**Crystals of four elements: minimum direct gap and maximum zone-centre phonon frequency without LO shift**

The minimum direct gap and maximum zone-centre phonon frequency without LO shift given here for 14 crystals of four elements were calculated, with PBEsol as the method and GPAW as the code.

```
crystal,minimum direct gap (eV),"max. phonon at Γ, no LO shift (cm⁻¹)"
CsRbZrI6 (F-43m),1.65,181
Cs2SnI4Br2 (Imm2),0.21,186
LaZnAgAs2 (P3m1),0.25,194
HgPbSeS (R3m),0.85,200
Cs2Pb2Br3Cl3 (Pmmm),1.42,212
ScPbSe2I (I-4m2),1.05,245
LiCuBrCl (P3m1),1.27,389
AlInAsP (Pmn2_1),0.87,409
La2LuYO6 (P3m1),4.16,567
ScAl2InO6 (R3),3.49,695
Mg2SiSnN4 (I-4),2.42,775
Ca2ZrSnO6 (Fm-3m),3.77,864
ZrTiGe2O6 (Fm-3m),1.69,889
CsKH2F4 (I422),6.50,1610
```

The highest maximum zone-centre phonon frequency without LO shift belongs to CsKH2F4, at 1610 cm⁻¹. The lowest belongs to CsRbZrI6, at 181 cm⁻¹. In most cases, the crystal with the larger minimum direct gap also has the higher maximum zone-centre phonon frequency without LO shift. An example that does not fit is CsRbZrI6, whose minimum direct gap (1.65 eV) is larger than that of AlInAsP (0.87 eV), although its maximum zone-centre phonon frequency without LO shift (181 cm⁻¹) is lower than that of AlInAsP (409 cm⁻¹). Averaged over the 3 crystals that contain iodine, the maximum zone-centre phonon frequency without LO shift is 204 cm⁻¹. For the rest it is 619 cm⁻¹.